The table below lists the density of states near the Fermi level and work function of 12 films that contain aluminium. All values were calculated with r2SCAN in the unnamed code. Before these calculations, the structures were relaxed with PBE.

| crystal | crystal structure | film | DOS within 0.2 eV of the Fermi level (states/eV per atom) | work function (eV) |
|---|---|---|---|---|
| Ti2AlC(11-20) | P6_3/mmc | 7.7 Å | 0.745 | 3.1 |
| Al2InNi3(11-20) | – | 8 Å, In at the surface | 0.682 | 4.3 |
| Al2Tl2CoAu(11-20) | R-3m | 6.3 Å | 0.655 | 4.2 |
| Ba3Al2Si2(010) | Immm | 7.7 Å | 0.639 | 3.2 |
| Ti3NbAl2C2(11-20) | P3m1 | 7.7 Å | 0.608 | 3.3 |
| HfNbAlC(10-10) | P-3m1 | 11.1 Å | 0.533 | 3.9 |
| Al5Cu3Rh2(010) | Cm | 4.1 Å | 0.470 | 4.5 |
| Al5GaCo(001) | – | 13 Å, Ga at the surface | 0.432 | 4.2 |
| TiAl2(010) | Cmmm | 18.2 Å | 0.428 | 4.3 |
| Al5NiPt2Ru2(110) | P4mm | 8.7 Å | 0.411 | 4.8 |
| AlCu3(001) | Pmmn | 13.7 Å | 0.291 | 4.5 |
| AlCu(001) | C2/m | 13.0 Å | 0.233 | 4.5 |

- The work function mostly falls as the density of states near the Fermi level rises.
- Al2InNi3(11-20) and HfNbAlC(10-10) form an exception. The density of states near the Fermi level of Al2InNi3(11-20) (0.682 states/eV per atom) is higher than that of HfNbAlC(10-10) (0.533 states/eV per atom). Even so, the work function of Al2InNi3(11-20) (4.3 eV) is larger than that of HfNbAlC(10-10) (3.9 eV).
- Of all crystals in the table, Ti2AlC(11-20) has the highest density of states near the Fermi level, at 0.745 states/eV per atom. The lowest density of states near the Fermi level belongs to AlCu(001), at 0.233 states/eV per atom.